The table below lists the Poisson's ratio, volume per atom and bulk modulus of 17 crystals that contain zirconium, all calculated with MACE-MPA-0 in MACE.

```
crystal       structure  Poisson's ratio  volume per atom (Å³)  bulk modulus (GPa)
ZrHf2TiC2N2      P4/mmm             0.22                  11.7               274.7
Zr2PC            P4/mmm             0.22                  15.9               154.4
Zr3CN2           I4/mmm             0.23                  12.5               252.7
ZrNbSi2              Pm             0.26                  16.5               169.6
KLaZr2O6          Fm-3m             0.28                  14.5               163.6
ZrTaNbN3             Cm             0.28                  11.2               310.2
ZrN           rock salt             0.28                  12.2               250.0
Ca4ZrHf3S12          Pm             0.29                  21.8                53.8
Zr3Al3Cu2Rh       P-62m             0.30                  17.2               113.0
NaZrTiBiO6           Cm             0.31                  17.0                56.1
BaZrAl4SiGe3         Pm             0.31                  21.7                65.9
ZrHfTi2Mo2N6         Pm             0.32                  10.7               244.1
Sr2ZrSnO6          Amm2             0.33                  14.3               134.2
Zr3NbO8          I4/mmm             0.33                  11.2               237.4
ZrHf2Nb3N6         P3m1             0.34                  11.4               284.2
ZrHfTiSiO8        I-4m2             0.34                  11.9               198.3
ZrVN             Pmn2_1             0.35                  13.2               181.3
```

- Of all crystals in the table, ZrTaNbN3 has the highest bulk modulus (310.2 GPa) and Ca4ZrHf3S12 the lowest bulk modulus (53.8 GPa).
- On the whole, the bulk modulus and the volume per atom move in opposite directions: a higher bulk modulus tends to come with a smaller volume per atom.
- ZrHf2TiC2N2 and ZrHfTi2Mo2N6 do not follow this. The bulk modulus of ZrHf2TiC2N2 is higher (274.7 GPa versus 244.1 GPa), but its volume per atom of 11.7 Å³ is larger than the 10.7 Å³ of ZrHfTi2Mo2N6.